We consider here 10 crystals that contain zinc, whose formation energy and band gap were computed with r2SCAN in GPAW and are listed in the table that follows. The mean atomic mass is not a result of the calculations but follows directly from the chemical formula.

| crystal | structure | mean atomic mass (u) | formation energy (eV/atom) | band gap (eV) |
|---|---|---|---|---|
| K4ZnAsP | R3m | 46.8 | -0.563 | 1.225 |
| Mg3Zn3Cd2S8 | Cmm2 | 46.9 | -1.196 | 2.735 |
| Mg3ZnSe4 | P4/mmm | 56.8 | -1.221 | 0.803 |
| ZnCu2PbS4 | Ama2 | 66.0 | -0.445 | 0.000 |
| Mg5ZnTe6 | P31m | 79.4 | -0.970 | 2.834 |
| Y3ZnAg2 | P-3m1 | 91.3 | -0.374 | 0.000 |
| Zn2SnPbAs4 | Ama2 | 94.5 | -0.187 | 0.000 |
| HfZnTl2S4 | C2/m | 97.6 | -1.053 | 1.212 |
| ZnCdTe2 | P4/mmm | 108.2 | -0.276 | 0.000 |
| ZnCd3Te4 | Pm-3m | 114.1 | -0.326 | 0.000 |

The formation energy and the band gap broadly move in opposite directions: where the one is higher, the other is usually smaller. Compare Mg5ZnTe6 with Mg3ZnSe4. With -0.970 eV/atom against -1.221 eV/atom, Mg5ZnTe6 has a higher formation energy, yet its band gap of 2.834 eV is larger than the 0.803 eV of Mg3ZnSe4.